Below are calculated values of the lattice parameter a, Debye temperature and elastic constant C44 for 9 crystals of the Cu3Au type, obtained with PET-MAD-S 1.6 in UPET.

```
crystal  a (Å)  elastic Debye temperature (K)  C44 (GPa)
LaSn3     4.77                         182.85      24.85
NaCd3     4.50                         161.70      14.26
ZrIn3     4.47                         148.88      28.02
Mg3Sn     4.45                         331.75      28.68
LaPd3     4.20                         259.90      44.44
YPt3      4.11                         265.65      77.76
GaPt3     3.91                         262.30      85.45
ZnPt3     3.90                         263.63      96.71
Cu3Au     3.74                         282.98      69.01
```

The elastic constant C44 tends to run against the lattice parameter a, being lower for most crystals whose lattice parameter a is larger. GaPt3 and Cu3Au go against this tendency: with a lattice parameter a of 3.91 Å, GaPt3 exceeds Cu3Au (3.74 Å) in this respect, yet its elastic constant C44, 85.45 GPa, is higher than that of Cu3Au, 69.01 GPa. The largest lattice parameter a in the table belongs to LaSn3, at 4.77 Å, while Cu3Au has the smallest, at 3.74 Å. The mean lattice parameter a is 3.97 Å among the 3 crystals that contain platinum and 4.36 Å among those that do not.